# Calculated ionisation energy, electron affinity and band gap of films with (11-20) faces

This table gathers ionisation energy, electron affinity and band gap for 14 films with (11-20) faces. All of them came from PBE calculations run in GPAW 26.7.0. All crystal structures had been relaxed beforehand using PBEsol.

```
crystal              crystal structure                    film  ionisation energy (eV)  electron affinity (eV)  band gap (eV)
Mg2AsCl(11-20)                     R3m                  10.9 Å                    4.51                    3.71           0.80
Al3Sb2As(11-20)                   P3m1                  10.6 Å                    4.79                    4.22           0.57
Ga5In3Sb2N10(11-20)                  –  8 Å, Sb at the surface                    4.98                    3.58           1.40
ScTlSe2(11-20)                    R-3m                   3.9 Å                    5.47                    3.49           1.98
Zn2PI(11-20)                       R3m                   6.0 Å                    5.59                    3.53           2.06
LiAlO2(11-20)                     R-3m                   7.0 Å                    5.60                    2.32           3.28
ZnCdSe2(11-20)                     R3m                   6.2 Å                    5.62                    3.93           1.69
Al2GaP3(11-20)                    P3m1                   7.7 Å                    5.66                    4.33           1.33
InAgTeS(11-20)                     R3m                   4.0 Å                    5.79                    3.23           2.56
GaAlN2(11-20)                     P3m1                   6.3 Å                    5.85                    3.54           2.31
Al2O3(11-20)                      R-3c                   4.8 Å                    6.70                    3.76           2.94
LiTaO3(11-20)                      R3c                  10.3 Å                    6.80                    3.31           3.48
BeO(11-20)                    wurtzite                   5.4 Å                    7.07                    0.57           6.50
CsRbTiF6(11-20)                   P3m1                  12.1 Å                    7.75                    3.20           4.55
```

Broadly, the crystals with the larger band gaps were those with the smaller electron affinities. One exception was Al2O3(11-20) compared with ScTlSe2(11-20). Its band gap was larger, at 2.94 eV versus 1.98 eV, but its electron affinity, at 3.76 eV, was larger than the 3.49 eV of ScTlSe2(11-20). The largest electron affinity belonged to Al2GaP3(11-20) (4.33 eV), the smallest to BeO(11-20) (0.57 eV). Among the 4 crystals that contain oxygen, the electron affinity averaged 2.49 eV, against 3.68 eV among the rest.